This table covers 17 crystals that contain beryllium. Listed are density and volume per atom, calculated at the PBE level with VASP. Unlike the other columns, mean atomic mass follows from the formula alone.

| crystal | structure | density (g/cm³) | volume per atom (Å³) | mean atomic mass (u) |
|---|---|---|---|---|
| Hf2BeCN2 | P4/mmm | 10.3 | 10.9 | 67.67 |
| BeBi2 | P6/mmm | 8.6 | 27.6 | 142.32 |
| Be2Bi | cubic Laves | 7.6 | 16.6 | 75.67 |
| Be3Bi | P6_3/m | 6.5 | 15.2 | 59.00 |
| DyBe | P4_2/ncm | 6.0 | 23.6 | 85.76 |
| BeCdTeSe | P4/mmm | 5.8 | 23.5 | 82.00 |
| BeGa2 | P6/mmm | 5.3 | 15.6 | 49.49 |
| BeI | rock salt | 5.2 | 21.8 | 67.96 |
| BeTe | I-43d | 5.1 | 22.4 | 68.31 |
| Zn2BeSe3 | I-4m2 | 4.9 | 21.4 | 62.78 |
| CaBeRh | P4/nmm | 4.3 | 19.5 | 50.67 |
| BeCd2S3 | P6/mmm | 3.8 | 23.9 | 55.00 |
| CsBe3S3 | Pm-3n | 3.5 | 17.2 | 36.59 |
| Be4Ga2C | P1 | 3.5 | 12.9 | 26.79 |
| Be2P | I4_1/amd | 2.4 | 11.2 | 16.33 |
| CaBe | NiAs type | 1.8 | 22.7 | 24.55 |
| NaBe3 | Pmmn | 1.4 | 15.3 | 12.51 |

Density is highest for Hf2BeCN2 (10.3 g/cm³) and lowest for NaBe3 (1.4 g/cm³). Density and mean atomic mass tend to rise together: where density is higher, mean atomic mass is usually higher. The tendency does not hold for Hf2BeCN2 and DyBe. With density values of 10.3 g/cm³ and 6.0 g/cm³, the mean atomic mass of Hf2BeCN2 is lower: 67.67 u against 85.76 u. The lower density of DyBe comes from looser packing, not from lighter atoms. Its volume per atom is 23.6 Å³, compared with 10.9 Å³ for Hf2BeCN2, while its atoms are the heavier ones. Of the crystals, 3 contain bismuth. Their density averages 7.6 g/cm³, against 4.5 g/cm³ for the remainder.